Crystals that contain magnesium: minimum direct gap and effective hole mass

For 10 crystals that contain magnesium we computed the minimum direct gap and effective hole mass with PBEsol in Quantum ESPRESSO 7.5, and the results are collected in the table. We did not relax the structures with the same method. They had been relaxed with PBE before these calculations. Unlike the other columns, the mean atomic mass needs no calculation. It follows from the formula.

```
crystal	structure	minimum direct gap (eV)	hole mass (mₑ)	mean atomic mass (u)
MgZn5Cd2Se8	P3m1	0.748	0.322	75.5
MgZn5Cd2Te8	P3m1	0.785	0.248	99.8
MgZnCdTe3	P3m1	0.811	0.232	97.5
MgZnCdSe3	P3m1	0.832	0.289	73.2
Mg3Cd3Se5S	P3m1	0.990	0.387	69.8
MgZn2TeS2	Imm2	1.103	0.581	57.8
CaMgZnN2	P2/c	1.238	0.401	31.6
MgZnCdS3	P3m1	1.467	0.486	49.7
MgZn2SeS2	P3m1	1.572	0.335	49.7
MgGeN2	Pna2_1	2.586	0.553	31.2
```

If you compare two crystals from the table, the one with the higher mean atomic mass usually has the smaller effective hole mass. An example that breaks the trend is MgZn2TeS2, which has a higher mean atomic mass than CaMgZnN2 (57.8 u and 31.6 u) but an effective hole mass that is larger (0.581 mₑ and 0.401 mₑ). The effective hole mass falls step by step in the series MgZnCdS3 0.486 mₑ, MgZnCdSe3 0.289 mₑ, MgZnCdTe3 0.232 mₑ, where only one element changes, each time to the one below it in the same group.

Not all of these crystals need be possible to make. Calculations like these cannot settle that, and some of the structures exist only on paper.